# Table of mean nearest-neighbour distance and maximum atomic spin moment: crystals of three elements

Each row gives the calculated mean nearest-neighbour distance and maximum atomic spin moment of one of 12 crystals of three elements (PBE, VASP).

| crystal | structure | mean nearest-neighbour distance (Å) | max. spin moment of an atom (μB) |
|---|---|---|---|
| Mg3Cu4O7 | R3m | 1.97 | 0.36 |
| TlFe3S3 | P6_3/m | 2.43 | 1.97 |
| V2FeSi | Heusler | 2.54 | 2.06 |
| FeCo2Ni | Cmmm | 2.49 | 2.56 |
| MnFe2Co2 | C2/m | 2.46 | 2.87 |
| NdFeO3 | cubic perovskite | 2.07 | 3.05 |
| Na2CrO2 | Immm | 2.13 | 3.05 |
| V3CrTe6 | R-3 | 2.75 | 3.10 |
| Mn3Zn2Tl | P4/mmm | 2.69 | 3.50 |
| MnNi2Sn | Heusler | 2.62 | 3.58 |
| GdY2Fe9 | R3m | 2.58 | 6.59 |
| GdAlCu | P6_3/mmc | 2.76 | 6.86 |

Of all entries, GdAlCu has the largest mean nearest-neighbour distance, at 2.76 Å, while Mg3Cu4O7 has the smallest, at 1.97 Å. In most pairs of crystals, the one with the larger mean nearest-neighbour distance also has the larger maximum atomic spin moment. V2FeSi goes against this: its mean nearest-neighbour distance is larger than that of NdFeO3 (2.54 Å against 2.07 Å), yet its maximum atomic spin moment is smaller (2.06 μB against 3.05 μB). The same holds for V3CrTe6 relative to GdY2Fe9: with 2.75 Å against 2.58 Å, V3CrTe6 has the larger mean nearest-neighbour distance, and its maximum atomic spin moment is nevertheless smaller, at 3.10 μB against 6.59 μB. V3CrTe6 and GdAlCu almost match in mean nearest-neighbour distance (2.75 Å against 2.76 Å). Their maximum atomic spin moments, 3.10 μB and 6.86 μB, do not.